Values of mean nearest-neighbour distance and surface energy for a set of films that contain potassium

All values in the table come from PET-OMat-S calculations in UPET, and they cover the mean nearest-neighbour distance and surface energy of 14 films that contain potassium.

| crystal | crystal structure | film | mean nearest-neighbour distance (Å) | surface energy (J/m²) |
|---|---|---|---|---|
| K4HgP2(11-20) | R-3m | 5.6 Å | 2.87 | 0.21 |
| KBiO3(11-20) | R-3c | 9.1 Å | 2.21 | 0.63 |
| KMgBi(100) | P4/nmm | 7.3 Å | 3.16 | 0.35 |
| KTlI2(110) | P4/mmm | 6.1 Å | 3.50 | 0.08 |
| KFe2As2(101) | I4/mmm | 7.1 Å | 2.53 | 0.80 |
| KYS2(11-20) | R-3m | 4.1 Å | 2.74 | 0.47 |
| KAgMo2C2(11-20) | P-6m2 | 7.8 Å | 2.24 | 0.99 |
| RbKIBr(110) | P4/mmm | 10.6 Å | 3.50 | 0.08 |
| KMgSb(100) | P4/nmm | 4.8 Å | 3.02 | 0.34 |
| KSb(010) | P2_1/c | 14.2 Å | 3.21 | 0.24 |
| K2PdC2(11-20) | P-3m1 | 7.8 Å | 2.06 | 0.32 |
| CsKTe3(110) | Cmc2_1 | 13.9 Å | 3.16 | 0.12 |
| K2NaCl3(110) | I4/mmm | 12.4 Å | 2.93 | 0.09 |
| K3GaP2(110) | C2/c | 7.3 Å | 2.69 | 0.19 |

Broadly speaking, a crystal with a larger mean nearest-neighbour distance has a lower surface energy, but the pattern is not strict. KMgBi(100) doesn't follow this. Its mean nearest-neighbour distance is larger than that of K3GaP2(110) (3.16 Å against 2.69 Å), yet its surface energy, 0.35 J/m², is higher than the 0.19 J/m² of K3GaP2(110).